**C-axis product of resistivity and mean free path and Drude plasma energy of crystals that contain palladium**

Below are 7 crystals that contain palladium. The c-axis product of resistivity and mean free path and Drude plasma energy in the table come from r2SCAN calculations run in the unnamed plane-wave code. The crystal structures were relaxed with PBEsol beforehand, and these calculations use those geometries.

\begin{tabular}{lrr}
\hline
crystal & c-axis product of resistivity and mean free path (×10⁻¹⁶ Ω m²) & Drude plasma energy (eV) \\
\hline
PdSiGe (P4/nmm) & 7.3 & 7.985 \\
InAuPd2Sn2 (P-3m1) & 10.8 & 7.065 \\
AgAuPd2Sn2 (P-3m1) & 22.5 & 6.180 \\
TiPdSi (P4/nmm) & 23.0 & 5.098 \\
Pd2BC2 (I4/mmm) & 17.0 & 4.928 \\
BaPd2As2 (I4/mmm) & 11.0 & 4.872 \\
PdS (NiAs type) & 8.5 & 4.590 \\
\hline
\end{tabular}

PdS sits at the low end with a Drude plasma energy of 4.590 eV, and PdSiGe at the high end with 7.985 eV. The c-axis product of resistivity and mean free path does not follow the Drude plasma energy in any clear way across these crystals.